We calculated the minimum direct gap and effective electron mass of 6 crystals of space group R-3m that contain sulfur with r2SCAN, running the calculations in VASP. The table gathers the results.

```
crystal  minimum direct gap (eV)  electron mass (mₑ)
NaYbS2                     3.703               0.513
KLuS2                      3.577               0.523
RbLuS2                     3.498               0.506
CsLuS2                     3.138               0.445
GaCuS2                     1.615               0.311
CuInS2                     1.570               0.368
```

- Scanning the effective electron mass column, you will find the largest value for KLuS2, at 0.523 mₑ, and the smallest for GaCuS2, at 0.311 mₑ.
- As a rough rule, crystals with a larger minimum direct gap also tend to have a larger effective electron mass.
- Not every pair follows this rule. NaYbS2 has a larger minimum direct gap than KLuS2 (3.703 eV against 3.577 eV), yet its effective electron mass is smaller: 0.513 mₑ against 0.523 mₑ.
- Averaged over the 3 crystals that contain lutetium, the effective electron mass is 0.491 mₑ, compared with 0.397 mₑ for the remaining crystals.
- In KLuS2 0.523 mₑ, RbLuS2 0.506 mₑ, CsLuS2 0.445 mₑ, a single element is replaced by the next one down its group each time, and the effective electron mass goes down with each replacement.